Crystals of space group R3m: densities of states near the Fermi level

Using PBE in CP2K 2026.2, we calculated the densities of states near the Fermi level of 13 crystals of space group R3m, and the results are listed below. For the record, r2SCAN was used to relax the crystal structures before these values were calculated. The column for mean atomic mass is taken from the formula of each crystal, not from the calculations.

| crystal | DOS within 0.2 eV of the Fermi level (states/eV per atom) | mean atomic mass (u) |
|---|---|---|
| TiVC | 0.88 | 36.9 |
| AgAuSeS | 0.83 | 104.0 |
| TiNbC | 0.75 | 50.9 |
| TiTaC | 0.68 | 80.3 |
| TaVMoC2 | 0.64 | 70.4 |
| HfVCN | 0.46 | 63.9 |
| MoGeC2 | 0.38 | 48.2 |
| Zr2HfNb2N5 | 0.35 | 61.7 |
| HfVWC2 | 0.32 | 87.5 |
| HfTiCN | 0.31 | 63.1 |
| HfTiWC2 | 0.29 | 86.8 |
| HfTaCN | 0.29 | 96.4 |
| TiSiC2 | 0.25 | 25.0 |

No clear pattern connects mean atomic mass with density of states near the Fermi level across the table. With one element replaced by its heavier group neighbour at each step, the density of states near the Fermi level drops throughout: TiVC 0.88 states/eV per atom, TiNbC 0.75 states/eV per atom, TiTaC 0.68 states/eV per atom.